Below are Debye temperature, Young's modulus, linear thermal expansion coefficient at 300 K and maximum zone-centre phonon frequency without LO shift of 11 crystals that contain silicon. All values were calculated in UPET with PET-OMAD-S.

<table>
<tr><th>crystal</th><th>structure</th><th>elastic Debye temperature (K)</th><th>Young's modulus (GPa)</th><th>linear thermal expansion at 300 K (×10⁻⁶/K)</th><th>max. phonon at Γ, no LO shift (cm⁻¹)</th></tr>
<tr><td>CrSi2</td><td>P6_422</td><td>762.67</td><td>345</td><td>7.8</td><td>467.8</td></tr>
<tr><td>CoSi</td><td>P2_13</td><td>632.53</td><td>306</td><td>8.8</td><td>435.2</td></tr>
<tr><td>SiC</td><td>Imm2</td><td>912.82</td><td>282</td><td>3.1</td><td>905.8</td></tr>
<tr><td>Co3NiSi4</td><td>R3</td><td>606.63</td><td>282</td><td>9.4</td><td>431.5</td></tr>
<tr><td>TiNiSi</td><td>half-Heusler</td><td>582.73</td><td>239</td><td>7.5</td><td>341.4</td></tr>
<tr><td>TiSi</td><td>Cmcm</td><td>606.09</td><td>217</td><td>8.6</td><td>456.1</td></tr>
<tr><td>LiCu2Si</td><td>Heusler</td><td>429.98</td><td>130</td><td>19.8</td><td>440.0</td></tr>
<tr><td>ZrIrSi3</td><td>I4mm</td><td>312.40</td><td>116</td><td>15.4</td><td>480.5</td></tr>
<tr><td>PdPtSi</td><td>half-Heusler</td><td>250.14</td><td>114</td><td>9.0</td><td>326.0</td></tr>
<tr><td>SiGe</td><td>Pmma</td><td>403.96</td><td>113</td><td>3.7</td><td>476.8</td></tr>
<tr><td>Si3Sn</td><td>R3m</td><td>358.73</td><td>89</td><td>4.0</td><td>452.8</td></tr>
</table>

Debye temperature and Young's modulus tend to rise together. The trend does not hold for SiGe and ZrIrSi3. SiGe has the higher Debye temperature, 403.96 K against 312.40 K, but its Young's modulus is lower, 113 GPa against 116 GPa. SiC has the highest Debye temperature (912.82 K), PdPtSi the lowest Debye temperature (250.14 K).